Listed below are 7 crystals that contain carbon with their density, shear modulus, Poisson's ratio and elastic constant C44, as obtained from PBEsol calculations in the unnamed plane-wave code.

| crystal | structure | density (g/cm³) | shear modulus (GPa) | Poisson's ratio | C44 (GPa) |
|---|---|---|---|---|---|
| TiTaVC3 | I4mm | 8.792 | 218 | 0.2139 | 186.23 |
| Ti2Si3C5 | P3m1 | 3.523 | 90 | 0.3020 | 55.50 |
| Zr3C2 | P-3m1 | 6.469 | 64 | 0.3120 | 31.13 |
| TaNbC2 | P4/nmm | 11.266 | 218 | 0.2312 | 175.58 |
| ZrAlCN | R3m | 5.528 | 102 | 0.3023 | 75.33 |
| Y2C | R-3m | 4.710 | 27 | 0.3100 | 11.54 |
| NbWSiC | P3m1 | 10.122 | 98 | 0.3290 | 177.02 |

Of all entries, TaNbC2 has the highest density, 11.266 g/cm³, and Ti2Si3C5 the lowest density, 3.523 g/cm³. The table shows a tendency for the density to be higher in crystals whose elastic constant C44 is higher. Against the trend, TiTaVC3, although its elastic constant C44 (186.23 GPa) is higher than that of TaNbC2 (175.58 GPa), has a density of 8.792 g/cm³, which is lower than the 11.266 g/cm³ of TaNbC2.